Calculated mean nearest-neighbour distance and Drude plasma energy of crystals that contain carbon

We calculated the mean nearest-neighbour distance and Drude plasma energy of 19 crystals that contain carbon with r2SCAN, using the unnamed code, and collect the results in the table below.

```
crystal           mean nearest-neighbour distance (Å)  Drude plasma energy (eV)
YC2 (I4/mmm)                                   1.6773                     7.004
WSiC2 (P-4m2)                                  1.9437                     5.734
NbSiC2 (R3m)                                   1.9600                     3.749
NbSiC2 (P3m1)                                  1.9677                     3.922
VMoC (I-4m2)                                   1.9993                     3.771
Ta2NbCN2 (Pm)                                  2.0886                     3.622
ReC2 (P6_3/mmc)                                2.1037                     7.567
WMoC (P3m1)                                    2.1157                     6.795
TaNbVC2 (R3m)                                  2.1416                     4.933
ZrMo2CN2 (Imm2)                                2.1419                     4.966
WMoC2 (Imm2)                                   2.1955                     3.654
TiNbCN (Pmm2)                                  2.2055                     3.796
TaWC2 (Pmm2)                                   2.2129                     5.061
ZrNb2C3 (P-3m1)                                2.2647                     5.387
ZrHf2CN2 (Imm2)                                2.2680                     6.997
Zr2TiC3 (P-3m1)                                2.2821                     3.451
ZrHf2CN2 (P-3m1)                               2.2889                     7.390
WMoGeC (P3m1)                                  2.3032                     4.033
Nb2SiC (P-6m2)                                 2.3697                     3.061
```

The mean nearest-neighbour distance does not follow the Drude plasma energy in any clear way across the table. Although the Drude plasma energy is almost identical for YC2 (7.004 eV) and ZrHf2CN2 (Imm2) (6.997 eV), the mean nearest-neighbour distance differs markedly, at 1.6773 Å and 2.2680 Å, respectively. Values of the Drude plasma energy span the interval between 3.061 eV, found for Nb2SiC, and 7.567 eV, found for ReC2. The mean Drude plasma energy is 4.067 eV among the 7 crystals that contain niobium and 5.535 eV among the remaining ones.

Not every crystal treated here is necessarily one that can be made, since calculations of this kind do not show this, and some exist only on paper.